### Density of states near the Fermi level, density and formation energy of crystals that contain platinum

For 10 crystals that contain platinum, the density of states near the Fermi level, density and formation energy given below were calculated with MS-B86bl, using VASP.

| crystal | DOS within 0.2 eV of the Fermi level (states/eV per atom) | density (g/cm³) | formation energy (eV/atom) |
|---|---|---|---|
| Fe3Pt (Cu3Au type) | 1.0 | 11.68 | -0.135 |
| PtRu3 (Cu3Au type) | 0.9 | 15.01 | 0.031 |
| Co3Pt (Cu3Au type) | 0.7 | 12.64 | -0.137 |
| Ti2PtSi2 (P4/mbm) | 0.6 | 7.82 | -0.910 |
| TaAlCoPt (P4mm) | 0.5 | 13.96 | -0.667 |
| Al3Pt (P6_3/mmc) | 0.4 | 7.18 | -0.551 |
| Al3Pt (Cu3Au type) | 0.4 | 7.63 | -0.514 |
| TiAlCuPt (F-43m) | 0.4 | 9.67 | -0.789 |
| PtSn4 (Ccce) | 0.3 | 9.38 | -0.330 |
| PtSi4 (Ccce) | 0.1 | 6.76 | -0.166 |

A higher density tends to accompany a higher density of states near the Fermi level, though not in every case. Although TaAlCoPt has a higher density than Fe3Pt (13.96 g/cm³ and 11.68 g/cm³), its density of states near the Fermi level of 0.5 states/eV per atom is lower than the 1.0 states/eV per atom of Fe3Pt. The density ranges from 6.76 g/cm³ for PtSi4 to 15.01 g/cm³ for PtRu3.